# Calculated Young's modulus, bulk modulus and mean nearest-neighbour distance for crystals of three elements

Below you'll find the Young's modulus, bulk modulus and mean nearest-neighbour distance of 11 crystals of three elements. Everything was calculated in MACE at the MACE-MPA-0+D3(BJ) level.

```
crystal         structure  Young's modulus (GPa)  bulk modulus (GPa)  mean nearest-neighbour distance (Å)
AlHO2              Pmn2_1                    323               148.3                                 1.36
YAlO3                C2/m                    196               164.7                                 1.97
ZrZnO3               C2/m                    153               129.0                                 2.01
LaGaO3   cubic perovskite                    259               197.6                                 2.10
LuScO3                R32                    211               167.5                                 2.12
Ca2PtO4              Pbam                    144               126.6                                 2.13
MgSn7O8              I4mm                     60                59.3                                 2.19
In2CdO4            spinel                    119               133.2                                 2.20
In4SeS3               R3m                     49                32.0                                 2.57
Sn4SeS7               R3m                     74                51.8                                 2.58
In2SbP              P-4m2                     50                53.6                                 2.65
```

Crystals with a higher Young's modulus mostly have a smaller mean nearest-neighbour distance. It doesn't hold for LaGaO3 compared with YAlO3. Its Young's modulus is higher (259 GPa against 196 GPa), yet its mean nearest-neighbour distance, at 2.10 Å, is larger than that of YAlO3, at 1.97 Å.